**Table of formation energy, minimum direct gap and effective hole mass for crystals of four elements**

Below are 6 crystals of four elements, each with its formation energy, minimum direct gap and effective hole mass as calculated with revPBE in GPAW 26.7.0.

```json
[
  {"crystal": "Al2GaInO6", "structure": "R3", "formation energy (eV/atom)": -2.108, "minimum direct gap (eV)": 3.006, "hole mass (mₑ)": 1.838},
  {"crystal": "Li2TaSbO6", "structure": "R3", "formation energy (eV/atom)": -2.016, "minimum direct gap (eV)": 3.359, "hole mass (mₑ)": 2.346},
  {"crystal": "MgZn2SeS2", "structure": "P3m1", "formation energy (eV/atom)": -0.942, "minimum direct gap (eV)": 1.632, "hole mass (mₑ)": 0.387},
  {"crystal": "ScAlGaN3", "structure": "Imm2", "formation energy (eV/atom)": -0.812, "minimum direct gap (eV)": 2.026, "hole mass (mₑ)": 0.465},
  {"crystal": "MgPb2SeS2", "structure": "Immm", "formation energy (eV/atom)": -0.719, "minimum direct gap (eV)": 1.426, "hole mass (mₑ)": 0.257},
  {"crystal": "Al2GaInN4", "structure": "P3m1", "formation energy (eV/atom)": -0.538, "minimum direct gap (eV)": 1.130, "hole mass (mₑ)": 0.625}
]
```

The effective hole mass ranges from 0.257 mₑ for MgPb2SeS2 up to 2.346 mₑ for Li2TaSbO6. Crystals with a larger minimum direct gap mostly have a larger effective hole mass too. Compare MgZn2SeS2 and Al2GaInN4. The minimum direct gap of MgZn2SeS2 is larger, 1.632 eV against 1.130 eV, but its effective hole mass is smaller: 0.387 mₑ against 0.625 mₑ.